Results for crystals of space group P-3m1 that contain oxygen: band gap and volume per atom

Calculated with r2SCAN in VASP, the band gap and volume per atom of 9 crystals of space group P-3m1 that contain oxygen are collected in the table below.

| crystal | band gap (eV) | volume per atom (Å³) |
|---|---|---|
| Ba3Sc2HfO9 | 0.0 | 14.6 |
| Ti3AsO2 | 0.0 | 12.0 |
| ReMo2O9 | 0.0 | 13.5 |
| GaAu2BiO4 | 0.6 | 14.7 |
| GaAg2BiO4 | 0.9 | 14.8 |
| GaCu2BiO4 | 1.0 | 13.8 |
| Y2CuAgO4 | 2.3 | 15.9 |
| TiSiO4 | 3.7 | 20.2 |
| LaYO3 | 4.1 | 14.9 |

Crystals with a larger volume per atom mostly have a larger band gap as well. GaAu2BiO4 and GaCu2BiO4 run against this tendency: GaAu2BiO4 has the larger volume per atom (14.7 Å³ against 13.8 Å³), yet its band gap is smaller, 0.6 eV against 1.0 eV.

The band gap decreases step by step along GaCu2BiO4 1.0 eV, GaAg2BiO4 0.9 eV, GaAu2BiO4 0.6 eV, where only one element changes down a group. GaAu2BiO4 and LaYO3 match closely in volume per atom (14.7 Å³, 14.9 Å³) yet not in band gap (0.6 eV, 4.1 eV).